Calculated elastic constant C13, elastic constant C12 and minimum optical phonon frequency for crystals that contain tellurium

This page collects 7 crystals that contain tellurium together with their elastic constant C13, elastic constant C12 and minimum optical phonon frequency, which we calculated with PET-OMat-S using UPET.

```
crystal      structure  C13 (GPa)  C12 (GPa)  min. optical phonon at Γ (cm⁻¹)
Cr2Te3             R-3         19      16.98                             77.4
Hf6FeTeS           P-6         87      88.48                             67.9
Zn2Ge2Te3Se     P4/mmm         20      37.51                           −100.8
Li2GaPTe        P4/mmm         10      66.51                             58.6
HgZnTe2          P-4m2         30      16.92                             31.7
Mg3Hg3Te5Se       P3m1         22      29.71                             16.3
Pb2TeS            R-3m         32      23.87                             19.5
```

Knowing the minimum optical phonon frequency of a crystal here does not tell you much about its elastic constant C13, since the two are not related in any obvious way. Looking at the elastic constant C13, the values span from 10 GPa for Li2GaPTe to 87 GPa for Hf6FeTeS. The phonon frequencies below follow the usual convention of writing imaginary values as negative ones, which means that a structure with a negative entry is not stable in this form.